# Results for crystals that contain nitrogen: minimum optical phonon frequency, band gap and formation energy

Calculated quantities: minimum optical phonon frequency, band gap and formation energy. Set: 7 crystals that contain nitrogen. Method: rSCAN. Program: VASP.

| crystal | min. optical phonon at Γ (cm⁻¹) | band gap (eV) | formation energy (eV/atom) |
|---|---|---|---|
| ZrNF (half-Heusler) | 258.9 | 3.6 | −2.67 |
| HfNF (half-Heusler) | 256.6 | 4.4 | −2.73 |
| AlN (wurtzite) | 250.9 | 5.0 | −1.71 |
| TiNF (half-Heusler) | 200.8 | 1.9 | −2.13 |
| GaInN2 (P-4m2) | 162.7 | 0.7 | −0.35 |
| ScAlN2 (P4/mmm) | 158.8 | 1.1 | −1.67 |
| YScN2 (P4/mmm) | −106.8 | 0.4 | −2.04 |

Minimum optical phonon frequency ranges from −106.8 cm⁻¹ for YScN2 to 258.9 cm⁻¹ for ZrNF. Crystals with a higher minimum optical phonon frequency mostly have a larger band gap as well. Compare ZrNF (minimum optical phonon frequency 258.9 cm⁻¹, band gap 3.6 eV) with AlN (minimum optical phonon frequency 250.9 cm⁻¹, band gap 5.0 eV). Here the crystal with the higher minimum optical phonon frequency has the smaller band gap. For TiNF 200.8 cm⁻¹, ZrNF 258.9 cm⁻¹, HfNF 256.6 cm⁻¹, which differ only in one element from successive periods of the same group, the minimum optical phonon frequency follows no single trend.

A negative value in this table is to be read as an imaginary frequency. Where one occurs, the structure is not stable in the form considered.